## Results for crystals that contain aluminium: mean nearest-neighbour distance and formation energy

For 9 crystals that contain aluminium, the mean nearest-neighbour distance and formation energy were calculated with PET-OMat-S using UPET, and the results are collected in the table below. The calculations do not produce the mean atomic mass, which is determined by the formula of each crystal.

| crystal | structure | mean nearest-neighbour distance (Å) | mean atomic mass (u) | formation energy (eV/atom) |
|---|---|---|---|---|
| Al3InAs2P2 | Fmm2 | 2.44 | 50.9 | -0.461 |
| AlCo | P2/m | 2.45 | 43.0 | -0.430 |
| Al5GaAs6 | Pmm2 | 2.48 | 54.5 | -0.456 |
| Zr2AlC | P6_3/mmc | 2.49 | 55.4 | -0.705 |
| Al5Sb4As | R3m | 2.63 | 69.7 | -0.191 |
| AlCo3Pb2 | I4/mmm | 2.65 | 103.0 | 0.316 |
| TiNbAl4 | Amm2 | 2.73 | 41.5 | -0.353 |
| AlAg | P-3m1 | 2.77 | 67.4 | -0.038 |
| SrAl3Ga | Cmme | 2.80 | 47.7 | -0.276 |

SrAl3Ga tops the table for mean nearest-neighbour distance with 2.80 Å, while Al3InAs2P2 comes last with 2.44 Å. As a rule, though not in every case, the mean nearest-neighbour distance is larger where the formation energy is higher. The tendency does not hold for AlCo3Pb2 and SrAl3Ga. The formation energy is 0.316 eV/atom for AlCo3Pb2 and -0.276 eV/atom for SrAl3Ga, while the mean nearest-neighbour distance is 2.65 Å and 2.80 Å respectively, so the mean nearest-neighbour distance of AlCo3Pb2 is smaller. The comparison of AlCo with Zr2AlC also runs counter to the trend. With -0.430 eV/atom, AlCo has the higher formation energy (the value for Zr2AlC is -0.705 eV/atom), but its mean nearest-neighbour distance of 2.45 Å is smaller than the 2.49 Å obtained for Zr2AlC.